rev-vdW-DF2 calculations in VASP supplied the minimum direct gap, mean nearest-neighbour distance, effective electron mass and density of the 13 crystals that contain sulfur in the following table.

| crystal | minimum direct gap (eV) | mean nearest-neighbour distance (Å) | electron mass (mₑ) | density (g/cm³) |
|---|---|---|---|---|
| Pb8Te2Se3S3 (Pm) | 0.42 | 2.9600 | 0.37 | 7.8 |
| WMoSeS3 (R3m) | 1.10 | 2.4366 | 0.67 | 6.8 |
| WMo3Se4S4 (Pm) | 1.06 | 2.4543 | 0.65 | 6.6 |
| PtSn2Se2S4 (P-3m1) | 1.08 | 2.5680 | 0.33 | 6.0 |
| Ge2TeS (R3m) | 0.60 | 2.7115 | 0.34 | 5.3 |
| In3Se2S (Cm) | 0.34 | 2.6198 | 0.08 | 5.1 |
| Ge8Te2Se3S3 (Pm) | 0.37 | 2.5392 | 0.26 | 5.1 |
| GaInSeS (R3m) | 0.48 | 2.5184 | 0.11 | 4.8 |
| GaInS2 (P6_3mc) | 0.87 | 2.4503 | 0.15 | 4.3 |
| SI (Aea2) | 1.36 | 2.2576 | 0.74 | 4.2 |
| P8Se11S (P1) | 1.64 | 2.2966 | 0.71 | 4.0 |
| GaS (R-3m) | 1.38 | 2.3513 | 0.18 | 3.9 |
| Al2SeS (R3m) | 2.28 | 2.3951 | 0.46 | 2.9 |

No crystal in the table exceeds Pb8Te2Se3S3 in mean nearest-neighbour distance (2.9600 Å), and none falls below SI (2.2576 Å). Sorting the table by mean nearest-neighbour distance shows the minimum direct gap decreasing for the most part. An exception is Ge2TeS: its mean nearest-neighbour distance is larger than that of Ge8Te2Se3S3 (2.7115 Å against 2.5392 Å), yet its minimum direct gap is larger (0.60 eV against 0.37 eV).